### Table of crystals of the Cu3Au type that contain palladium with mean nearest-neighbour distance, Debye temperature, Poisson's ratio and elastic constant C44

Each row of the table is one of 11 crystals of the Cu3Au type that contain palladium. The columns give the mean nearest-neighbour distance, Debye temperature, Poisson's ratio and elastic constant C44. These are results of PBEsol calculations in Quantum ESPRESSO.

\begin{tabular}{lrrrr}
\hline
crystal & mean nearest-neighbour distance (Å) & elastic Debye temperature (K) & Poisson's ratio & C44 (GPa) \\
\hline
Ni3Pd & 2.536 & 450.1 & 0.311 & 129.6 \\
TiPd3 & 2.736 & 425.6 & 0.289 & 127.6 \\
PdPt3 & 2.758 & 264.7 & 0.378 & 90.4 \\
TaPd3 & 2.771 & 283.2 & 0.383 & 57.4 \\
ScPd3 & 2.789 & 361.6 & 0.315 & 97.2 \\
InPd3 & 2.807 & 276.2 & 0.372 & 77.7 \\
Pd3Sn & 2.811 & 322.9 & 0.333 & 83.0 \\
Pd3Pb & 2.854 & 270.1 & 0.344 & 70.5 \\
YPd3 & 2.871 & 321.8 & 0.316 & 79.8 \\
LaPd3 & 2.938 & 286.5 & 0.321 & 59.0 \\
Cd3Pd & 2.945 & 219.5 & 0.371 & 48.2 \\
\hline
\end{tabular}

Compare the Debye temperature with the Poisson's ratio. Where the Debye temperature is higher, the Poisson's ratio tends to be lower. An exception is TaPd3. Its Debye temperature of 283.2 K is higher than the 219.5 K of Cd3Pd. Its Poisson's ratio of 0.383 is higher than the 0.371 of Cd3Pd. No crystal in the table has a Debye temperature above that of Ni3Pd, which is 450.1 K. No crystal has one below that of Cd3Pd, which is 219.5 K.